The table lists elastic constant C12 and volume per atom for 15 crystals of space group R3m, calculated with MACE-MPA-0 in MACE.

| crystal | C12 (GPa) | volume per atom (Å³) |
|---|---|---|
| TaNb3CN3 | 317.8 | 11.1 |
| SrMgSO | 160.8 | 17.7 |
| Nb3Co7Mo3 | 156.5 | 13.1 |
| TiNbAl2Co8 | 144.7 | 12.3 |
| CaMgSO | 140.5 | 15.9 |
| Co2Cu4Pt | 119.0 | 12.5 |
| ZrRuSn2O6 | 107.9 | 14.1 |
| TaGaC2 | 107.0 | 13.4 |
| MnFe2Co2NiPdPt | 102.5 | 12.9 |
| GdGa3B3 | 91.8 | 17.3 |
| Al7Sb3P4 | 50.3 | 24.1 |
| Si2Sn3 | 45.8 | 28.8 |
| GaTlP2 | 45.0 | 24.2 |
| CrAgSeS | 43.9 | 20.2 |
| ZrGe5Sn4 | 36.6 | 29.3 |

The volume per atom is mostly smaller where the elastic constant C12 is higher. Compare SrMgSO with MnFe2Co2NiPdPt. With 160.8 GPa, SrMgSO has the higher elastic constant C12 (against 102.5 GPa), yet its volume per atom of 17.7 Å³ is larger than the 12.9 Å³ of MnFe2Co2NiPdPt. Of all entries, TaNb3CN3 has the highest elastic constant C12 (317.8 GPa) and ZrGe5Sn4 the lowest (36.6 GPa). The 3 entries that contain niobium average 206.3 GPa in elastic constant C12, against 87.6 GPa for all other entries.